## Calculated minimum optical phonon frequency and band gap for crystals that contain lanthanum

This data set contains 9 crystals that contain lanthanum. For each, VASP 6.6.1 with PBEsol provides the calculated minimum optical phonon frequency and band gap.

```
crystal     structure  min. optical phonon at Γ (cm⁻¹)  band gap (eV)
Ba2LaSbO6       Fm-3m                             -124            4.1
LaYAl2Se6         R32                              -95            0.7
La2MgS4        spinel                               23            1.5
Na3CaLaSe4      P-43m                               49            2.5
LaIO           P4/nmm                               59            3.2
La2ZnNiO6         R-3                               69            1.0
LaAl3Au          I4mm                               82            0.0
LaFeSi         P4/nmm                               98            0.0
Li2LaAl3       P6/mmm                              112            0.0
```

In most cases, a crystal whose band gap is larger has a lower minimum optical phonon frequency. The tendency does not hold for LaIO and LaYAl2Se6. Although LaIO has a larger band gap (3.2 eV, against 0.7 eV for LaYAl2Se6), its minimum optical phonon frequency of 59 cm⁻¹ is higher than the -95 cm⁻¹ of LaYAl2Se6.

As a rule, PBEsol underestimates band gaps compared with measurements. In the table of phonon frequencies, the minus sign denotes an imaginary frequency. A structure with an imaginary frequency is not stable as it stands.